Density, volume per atom and formation energy for a set of crystals of space group P3m1 that contain silver

Here you will find 14 crystals of space group P3m1 that contain silver with their density, volume per atom and formation energy, each value calculated using PBEsol as implemented in Quantum ESPRESSO.

```
crystal,density (g/cm³),volume per atom (Å³),formation energy (eV/atom)
Ag2ICl,5.33,29.4,-0.3634
Ta2Cu3Ag,12.47,14.7,0.2311
KAgB2H8,1.91,12.8,-0.1095
YAgTe2,6.15,30.5,-0.8691
InCuAg2,9.67,16.9,0.1085
AlCoAg2,8.58,14.6,0.0519
Ti2Cu3Ag,7.84,13.9,0.1028
Al6CoCu2Ag,5.11,14.8,-0.2551
InNi3AgBi,10.98,15.3,0.0654
Ag2RhIr,14.03,15.1,0.1636
NaAgB2H8,1.99,11.1,-0.1020
Ag5Au4Sn3,12.57,18.5,-0.0719
ScAgS2,4.49,20.1,-1.2580
LiAgB2H8,2.09,9.6,-0.1154
```

There is a general tendency for a higher density to go with a higher formation energy. Do not expect it to hold for every pair. Compare YAgTe2 with NaAgB2H8. The density is 6.15 g/cm³ for YAgTe2 and 1.99 g/cm³ for NaAgB2H8, so YAgTe2 has the higher density. Even so, its formation energy is lower: −0.8691 eV/atom against −0.1020 eV/atom.

The series LiAgB2H8 −0.1154 eV/atom, NaAgB2H8 −0.1020 eV/atom, KAgB2H8 −0.1095 eV/atom replaces one element by the next one down its group each time. The formation energy does not change in one direction throughout. At 0.2311 eV/atom, Ta2Cu3Ag tops the table in formation energy, while ScAgS2 sits at the bottom with −1.2580 eV/atom.